We calculated the shear modulus and maximum zone-centre phonon frequency without LO shift of 11 crystals of space group Pmc2_1 with PET-MAD-S 1.6 in UPET. The table collects the results.

```
crystal,shear modulus (GPa),"max. phonon at Γ, no LO shift (cm⁻¹)"
Al2PN,73,658.7
TiMoSi2,101,463.2
ZrSiC2,55,832.6
Pt2SiSn,25,398.2
ScHfB2,101,650.9
LaTiSi2,40,391.7
ZrTaSi2,103,445.1
Na2SrCdSb2,16,195.7
Th2SiGe,46,282.2
HfTiB2,153,692.6
ZrHfSi2,90,401.6
```

ZrSiC2 has the highest maximum zone-centre phonon frequency without LO shift in the table (832.6 cm⁻¹), and Na2SrCdSb2 has the lowest maximum zone-centre phonon frequency without LO shift (195.7 cm⁻¹). As a tendency, a higher shear modulus is found together with a higher maximum zone-centre phonon frequency without LO shift. One exception is ZrSiC2, whose maximum zone-centre phonon frequency without LO shift (832.6 cm⁻¹) is higher than that of ZrTaSi2 (445.1 cm⁻¹) while its shear modulus (55 GPa) is lower than that of ZrTaSi2 (103 GPa). Nearly equal maximum zone-centre phonon frequency without LO shift does not imply similar shear modulus: Pt2SiSn and ZrHfSi2 have 398.2 cm⁻¹ and 401.6 cm⁻¹, but 25 GPa and 90 GPa.